For each of 9 point defects in crystals that contain titanium the table gives defect formation energy and maximum gap near the Fermi level from PBE calculations run in CP2K 2026.2.

| crystal | crystal structure | defect | defect formation energy (eV) | max. gap near the Fermi level (eV) |
|---|---|---|---|---|
| ZrHf2TiO8 | Pmm2 | Cu interstitial, cell of 25 atoms | 3.06 | 2.20 |
| TiSiC2 | R3m | Ti interstitial, cell of 29 atoms | 1.60 | 0.43 |
| BaTi2PbO6 | Imm2 | Ti vacancy, cell of 29 atoms | 12.80 | 1.24 |
| ZrHfTi2O8 | Pm | Hf-on-Ti antisite (site 1 of 2), cell of 24 atoms | −1.33 | 3.42 |
| Mg2TiGeO6 | R3 | O vacancy (site 1 of 2), cell of 39 atoms | 4.23 | 2.18 |
| HfTiPb2O6 | P4mm | O interstitial, cell of 31 atoms | 1.49 | 2.65 |
| ZrTi3O8 | Cm | O interstitial, cell of 49 atoms | 1.06 | 2.31 |
| HfTiS4 | Pc | Hf vacancy, cell of 23 atoms | 7.03 | 0.61 |
| ZrTi2GeO8 | Pm | O vacancy (site 4 of 8), cell of 23 atoms | 3.05 | 2.15 |

- The Hf-on-Ti antisite in ZrHfTi2O8 has the largest maximum gap near the Fermi level in the table (3.42 eV), and the Ti interstitial in TiSiC2 has the smallest maximum gap near the Fermi level (0.43 eV).
- Sorting by defect formation energy roughly reverses the order by maximum gap near the Fermi level, with smaller maximum gaps near the Fermi level mostly among crystals of higher defect formation energy.
- Not every pair fits. Although the defect formation energy of the O vacancy in Mg2TiGeO6 is higher than that of the Ti interstitial in TiSiC2 (4.23 eV, 1.60 eV), its maximum gap near the Fermi level, 2.18 eV, is larger than the 0.43 eV of the Ti interstitial in TiSiC2.
- If the table is split, the 4 crystals that contain zirconium come to a mean maximum gap near the Fermi level of 2.52 eV, the rest to 1.42 eV.

All defects are neutral. Defect energies refer to exchange of atoms with the pure elements.